**The calculated minimum optical phonon frequency and density of a set of crystals that contain cobalt**

What follows is a set of 15 crystals that contain cobalt, with the minimum optical phonon frequency and density of each worked out by calculation with PET-OMat-S in UPET 0.3.1.

```
crystal      structure  min. optical phonon at Γ (cm⁻¹)  density (g/cm³)
Fe2CoSi         P4/mmm                            165.2            7.377
Fe3Co3Ni2         Pmmm                            136.4            8.576
Fe3CoCuPd         Amm2                            132.9            8.913
Ti3CoSi4            Pm                            117.1            4.646
CoIrSi2         Pmn2_1                            108.3            9.651
GaTlFe2Co4        R-3m                             94.3           10.101
Al2CoCu         Pmc2_1                             82.8            5.760
Zr3CoNi4Si4         Pm                             81.7            6.678
TiCoNi2Ge4          Pm                             79.2            7.340
Hf2CoRu3Si4       C222                             55.7            9.184
Fe2CoNiB2         Pma2                             54.7            7.818
ZrTiTa2Co8        P3m1                             39.8           10.516
KCoO4           I4_1/a                             12.8            2.684
TiCo8W3          P-4m2                            -66.9           12.298
CoPdB             Ima2                           -111.3            9.364
```

Plotting the density against the minimum optical phonon frequency for these crystals would give a scatter with no clear trend. TiCo8W3 has the highest density in the table, 12.298 g/cm³, and KCoO4 the lowest density, 2.684 g/cm³.

The phonon frequencies are tabulated below. By convention, imaginary frequencies are given as negative numbers, and any such value indicates that the structure is unstable in this arrangement.